For 15 crystals of space group Pm-3m, the volume per atom and density were calculated with PBE in VASP 6.6.1 and are given below.

| crystal | volume per atom (Å³) | density (g/cm³) |
|---|---|---|
| Na3TlTe3 | 35.9 | 4.332 |
| KNa3Cl4 | 25.8 | 2.010 |
| Na3LiCl4 | 21.8 | 2.075 |
| S | 17.1 | 3.107 |
| Ti3NiSi8 | 16.6 | 3.549 |
| Sr3CaF8 | 16.1 | 3.912 |
| Nb4Si3C | 15.6 | 6.214 |
| NiRu3Si8 | 14.7 | 5.511 |
| LuRh3B | 14.5 | 11.290 |
| Sr7CaZr8O24 | 14.5 | 5.058 |
| HgRu3B | 14.2 | 11.998 |
| ScHf3N4 | 11.6 | 11.407 |
| GaNi3N | 10.9 | 7.949 |
| ZnFe3C | 10.7 | 7.572 |
| YC6 | 9.3 | 4.085 |

Crystals with a higher density tend to have a smaller volume per atom. LuRh3B has a higher density than YC6, 11.290 g/cm³ against 4.085 g/cm³, but a larger volume per atom, 14.5 Å³ against 9.3 Å³. This runs against the trend. Mean atomic mass: 98.9 u for LuRh3B, 23.0 u for YC6. This difference is large enough that LuRh3B is denser even though its volume per atom is larger. Likewise, Na3TlTe3 has a higher density than S (4.332 g/cm³ vs. 3.107 g/cm³) but the larger volume per atom of the two (35.9 Å³ vs. 17.1 Å³). Na3TlTe3 has the larger volume per atom but is the denser of the two, because its atoms are heavier on average: 93.7 u against 32.1 u for S. In the table, KNa3Cl4 has the lowest density, 2.010 g/cm³, and HgRu3B the highest, 11.998 g/cm³. Averaged over the 3 crystals that contain sodium, the density is 2.806 g/cm³, against 6.804 g/cm³ for the rest.